## Crystals of space group P6_3/mmc that contain nitrogen, with computed density of states near the Fermi level and lattice parameter a

Calculations with r2SCAN+rVV10 in the unnamed code were carried out for 9 crystals of space group P6_3/mmc that contain nitrogen, and the resulting density of states near the Fermi level and lattice parameter a are tabulated below.

| crystal | DOS within 0.2 eV of the Fermi level (states/eV per atom) | a (Å) |
|---|---|---|
| MgSc2N | 0.9 | 3.2236 |
| V2InN | 0.7 | 2.9994 |
| V2AlN | 0.6 | 2.8298 |
| Ti2InN | 0.5 | 3.0599 |
| Cr2AlN | 0.5 | 2.8582 |
| Ti2AlN | 0.4 | 2.9706 |
| Zr2InN | 0.4 | 3.2818 |
| Hf2InN | 0.3 | 3.2233 |
| Nb2AlN | 0.3 | 2.9800 |

The lattice parameter a and the density of states near the Fermi level appear to vary independently of each other in this set.